**Table of minimum direct gap and density for crystals of space group Pmm2**

For 8 crystals of space group Pmm2 the calculated minimum direct gap and density are given below. The calculations used AM05 and were run in VASP 6.6.1.

| crystal | minimum direct gap (eV) | density (g/cm³) |
|---|---|---|
| BaZr2PbO6 | 3.52 | 7.079 |
| BaSrZr2O6 | 3.49 | 5.782 |
| BaZr2GeO6 | 3.36 | 5.634 |
| BaZr2SnO6 | 2.89 | 6.084 |
| Sr2ZrTiO6 | 2.88 | 5.152 |
| Si7Ge | 0.59 | 2.736 |
| Si5Ge3 | 0.46 | 3.518 |
| SiGe7 | 0.25 | 4.893 |

Broadly, a higher density comes with a larger minimum direct gap in this table, although the pattern is not strict. SiGe7 and Si7Ge go against this tendency. SiGe7 has the higher density (4.893 g/cm³ against 2.736 g/cm³), yet its minimum direct gap is smaller (0.25 eV against 0.59 eV). BaZr2PbO6 has the highest density here, at 7.079 g/cm³, and Si7Ge the lowest, at 2.736 g/cm³.